The table below lists the formation energy and volume per atom of 15 crystals that contain silicon, all calculated with r2SCAN in VASP 6.6.1.

| crystal | formation energy (eV/atom) | volume per atom (Å³) |
|---|---|---|
| SiGe (Pmm2) | 0.0110 | 21.405 |
| Zr2CoNi3Si4 (C222) | -0.8330 | 13.552 |
| Si5C3 (Cmm2) | 0.4901 | 12.283 |
| ZrSi3O8 (P-4m2) | -3.1051 | 19.849 |
| SiGeSn2Te8 (Pmmm) | 0.1878 | 32.697 |
| Si7Sn3 (R3m) | 0.1578 | 24.229 |
| Si5C7 (Cm) | 0.3867 | 9.754 |
| ScAuSi (P-6m2) | -0.8161 | 17.711 |
| Si5Ge (P2_1/m) | 0.0089 | 20.495 |
| Si5Sn3 (R3) | 0.3351 | 22.842 |
| Ca12SiSn3O4 (Im-3m) | -1.7689 | 22.083 |
| TiPdSi2 (P2_1/m) | -0.4855 | 14.973 |
| ZrTiMo2Si8 (Pm) | -0.3339 | 14.854 |
| TaIr2MoSi2 (Pmn2_1) | -0.7262 | 14.491 |
| Co4Si3Ge (R3) | -0.3740 | 10.897 |

Set against each other, the volume per atom and the formation energy of these crystals show no clear connection. The volume per atom ranges from 9.754 Å³ for Si5C7 up to 32.697 Å³ for SiGeSn2Te8.